Crystals of space group Fm-3m and their band gap, volume per atom and formation energy

The table below lists band gap, volume per atom and formation energy for 6 crystals of space group Fm-3m. All values are calculated, using LDA in VASP 6.6.1.

\begin{tabular}{lrrr}
\hline
crystal & band gap (eV) & volume per atom (Å³) & formation energy (eV/atom) \\
\hline
Ba2SbPTe6 & 0.000 & 33.247 & -0.5277 \\
Cs2SnCl6 & 2.318 & 27.828 & -1.7437 \\
Ba2SbPSe6 & 0.000 & 26.431 & -0.7898 \\
Ba2SbPS6 & 0.000 & 22.505 & -1.0064 \\
Ba2ScTaO6 & 3.067 & 13.454 & -3.6349 \\
Ca2ScTaO6 & 3.080 & 12.464 & -3.4701 \\
\hline
\end{tabular}

Formation energy and band gap tend to go opposite ways. Where the formation energy is higher, the band gap is usually smaller. It doesn't hold for every pair. Ca2ScTaO6 has a formation energy of −3.4701 eV/atom and Ba2ScTaO6 one of −3.6349 eV/atom. Still, the band gap of Ca2ScTaO6 (3.080 eV) is larger than that of Ba2ScTaO6 (3.067 eV). The 3 crystals that contain phosphorus have a mean band gap of 0.000 eV. The others average 2.822 eV. LDA usually gives band gaps that are smaller than measured.